This table contains 12 crystals that contain tin. Their density, volume per atom and formation energy were computed with PBE in CP2K. The mean atomic mass listed in the table is obtained from the formula alone.

```
crystal,mean atomic mass (u),density (g/cm³),volume per atom (Å³),formation energy (eV/atom)
Hf2TiSnPb4O12 (Imm2),77.22,9.10,14.09,-2.1613
ZrHf2SnO8 (P1),57.91,8.02,11.99,-2.9929
Cd2SnTe2Se (Imm2),112.95,6.55,28.65,-0.3438
SnSiO4 (P2_1/c),35.13,5.73,10.19,-1.9063
Ca2SnPbO6 (Fm-3m),50.21,5.69,14.65,-1.6524
GeSnSb4Te8 (P1),121.37,5.69,35.44,-0.0549
HfSiGe3SnN8 (Pm),46.80,5.65,13.77,-0.2889
SiSn7 (P-43m),107.38,5.12,34.82,0.0695
Au2SnS3 (Cc),101.47,5.11,32.94,-0.1552
FeCu2SnS4 (I-42m),53.74,4.38,20.35,-0.3752
Si5Ge5SnC (Cm),52.86,4.18,20.98,0.1553
Si11Sn (Cm),35.64,2.75,21.54,0.0611
```

Crystals with a higher density tend to have a lower formation energy. The tendency is not followed by GeSnSb4Te8 and FeCu2SnS4. Although the density of GeSnSb4Te8 is higher (5.69 g/cm³ against 4.38 g/cm³), its formation energy is higher than that of FeCu2SnS4 (−0.0549 eV/atom against −0.3752 eV/atom). Values of formation energy extend from −2.9929 eV/atom, calculated for ZrHf2SnO8, up to 0.1553 eV/atom, calculated for Si5Ge5SnC. Averaged over the 4 crystals that contain oxygen, the formation energy is −2.1782 eV/atom, compared with −0.1165 eV/atom for the rest of the table.